We calculated the change in volume per atom and distance to the site's neighbours of 11 point defects in crystals that contain selenium with r2SCAN+D3(BJ), using VASP, and collected the results in the table below.

```json
[
  {"crystal": "W2SeS3", "crystal structure": "P2_1/m", "defect": "16.7% N", "change in volume (%)": -1.751, "mean distance to neighbours (Å)": 2.0131},
  {"crystal": "Mo4Se5S3", "crystal structure": "P3m1", "defect": "6.67% P", "change in volume (%)": -1.261, "mean distance to neighbours (Å)": 2.4184},
  {"crystal": "WMoSe2S2", "crystal structure": "P-3m1", "defect": "Fe-doped, cell of 36 atoms", "change in volume (%)": -0.247, "mean distance to neighbours (Å)": 2.4558},
  {"crystal": "Sn2SeS3", "crystal structure": "P3m1", "defect": "16.7% P", "change in volume (%)": -0.413, "mean distance to neighbours (Å)": 2.6104},
  {"crystal": "Sn2Se3S", "crystal structure": "P-3m1", "defect": "25% Nb", "change in volume (%)": -4.079, "mean distance to neighbours (Å)": 2.6427},
  {"crystal": "TiSn2Se6", "crystal structure": "P-3m1", "defect": "12.5% In", "change in volume (%)": 0.110, "mean distance to neighbours (Å)": 2.7224},
  {"crystal": "Hf2TiTe2Se4", "crystal structure": "P3m1", "defect": "12.5% Br", "change in volume (%)": -0.852, "mean distance to neighbours (Å)": 2.7626},
  {"crystal": "W2Mo2Se3S5", "crystal structure": "P3m1", "defect": "16.7% Sb", "change in volume (%)": 0.920, "mean distance to neighbours (Å)": 2.8551},
  {"crystal": "NbWSe2S2", "crystal structure": "P-6m2", "defect": "12.5% Sb", "change in volume (%)": 2.391, "mean distance to neighbours (Å)": 2.8857},
  {"crystal": "Se", "crystal structure": "P3_221", "defect": "I-doped, cell of 27 atoms", "change in volume (%)": 0.997, "mean distance to neighbours (Å)": 2.9872},
  {"crystal": "Sb2Te2Se", "crystal structure": "P-1", "defect": "Cl-doped, cell of 30 atoms", "change in volume (%)": 0.851, "mean distance to neighbours (Å)": 3.1281}
]
```

The change in volume per atom tended to rise with the distance to the site's neighbours. One deviation concerned Sn2Se3S with 25% Nb and Mo4Se5S3 with 6.67% P. Although Sn2Se3S with 25% Nb had the larger distance to the site's neighbours, with 2.6427 Å against 2.4184 Å, its change in volume per atom (-4.079 %) was smaller than that of Mo4Se5S3 with 6.67% P (-1.261 %).

The crystals Sn2SeS3 with 16.7% P and Sn2Se3S with 25% Nb had nearly the same distance to the site's neighbours (2.6104 Å and 2.6427 Å) but clearly different values of change in volume per atom (-0.413 % and -4.079 %). Grouping the crystals showed a mean distance to the site's neighbours of 2.5545 Å for the 7 that contain sulfur, against 2.9001 Å for all others. The distance to the site's neighbours ranged from 2.0131 Å for W2SeS3 with 16.7% N to 3.1281 Å for Cl-doped Sb2Te2Se.